Work function and density of states near the Fermi level of films with (10-10) faces, calculated values

For this sheet I ran PBE calculations in CP2K 2026.2 on 13 films with (10-10) faces. The table gives the resulting work function and density of states near the Fermi level.

| crystal | crystal structure | film | work function (eV) | DOS within 0.2 eV of the Fermi level (states/eV per atom) |
|---|---|---|---|---|
| Sc4In2SbN5(10-10) | – | 11 Å, Sb at the surface | 3.83 | 0.29 |
| TaSiC2(10-10) | P6_3mc | 13.9 Å | 4.07 | 0.31 |
| HfNb2N3(10-10) | – | 8 Å, Hf at the surface | 3.78 | 0.37 |
| PtTe2(10-10) | – | 14 Å, Te at the surface | 4.78 | 0.39 |
| In3Pd2(10-10) | P-3m1 | 8.0 Å | 4.22 | 0.40 |
| AuPdSn2(10-10) | P-3m1 | 7.3 Å | 4.14 | 0.46 |
| NbAl5(10-10) | P6_322 | 13.0 Å | 3.93 | 0.47 |
| TaVC2(10-10) | R-3m | 3.6 Å | 3.97 | 0.60 |
| Ta4W2C3(10-10) | – | 8 Å, W at the surface | 4.03 | 0.63 |
| ScVC2(10-10) | R-3m | 3.5 Å | 3.10 | 0.67 |
| CoAuAs2(10-10) | P-3m1 | 6.7 Å | 4.83 | 0.76 |
| CuPt(10-10) | R-3m | 6.3 Å | 5.25 | 0.90 |
| RuMoP(10-10) | P-62m | 15.7 Å | 3.82 | 0.90 |

Knowing the density of states near the Fermi level of a crystal in this table tells me little about its work function.